Crystals that contain tantalum compared by Fermi velocity and density of states near the Fermi level

For 17 crystals that contain tantalum, the Fermi velocity and density of states near the Fermi level below were calculated with rSCAN in GPAW 26.7.0. All crystal structures had first been relaxed with r2SCAN. Only the mean atomic mass is taken from the formula. The calculations do not supply it.

```
crystal,mean Fermi velocity (×10⁵ m/s),DOS within 0.2 eV of the Fermi level (states/eV per atom),mean atomic mass (u)
TaVW2 (Pmmm),5.0,0.90,149.89
TaAlRhRu (P4mm),4.5,0.56,102.98
TaC (WC type),3.8,0.80,96.48
TaRu3 (Cu3Au type),5.1,1.06,121.04
TaAl (Cmmm),6.2,0.37,103.97
TaIr3 (Cu3Au type),6.5,0.32,189.40
TaSi2 (I4/mmm),8.1,0.26,79.04
TaW (Fd-3m),6.7,0.72,182.39
HfTaC2 (P4/mmm),8.6,0.25,95.87
HfTaB2 (P4/mmm),8.2,0.30,95.27
ZrTaZnPt (P4mm),4.1,0.85,133.16
HfTaSi2 (P4/mmm),5.4,0.48,103.90
HfTaGe2 (P4/mmm),5.3,0.48,126.17
TaCu (R-3m),5.6,0.72,122.25
TaW2Mo (Pmmm),7.7,0.38,161.15
TaVRu2 (P4/mmm),3.7,0.88,108.51
TaW (Cmmm),6.4,0.75,182.39
```

Where the Fermi velocity is higher, the density of states near the Fermi level tends to be lower. The tendency does not hold for TaRu3 against TaC. With a Fermi velocity of 5.1 ×10⁵ m/s against 3.8 ×10⁵ m/s, TaRu3 still has a density of states near the Fermi level of 1.06 states/eV per atom, which is higher than the 0.80 states/eV per atom of TaC. TaIr3 and TaW (Cmmm) have nearly the same Fermi velocity (6.5 ×10⁵ m/s and 6.4 ×10⁵ m/s), but their density of states near the Fermi level differs clearly: 0.32 states/eV per atom against 0.75 states/eV per atom. Of these, TaRu3 has the highest density of states near the Fermi level (1.06 states/eV per atom) and HfTaC2 the lowest density of states near the Fermi level (0.25 states/eV per atom). Those that contain ruthenium, 3 in all, average 0.83 states/eV per atom in density of states near the Fermi level. The remaining crystals average 0.54 states/eV per atom.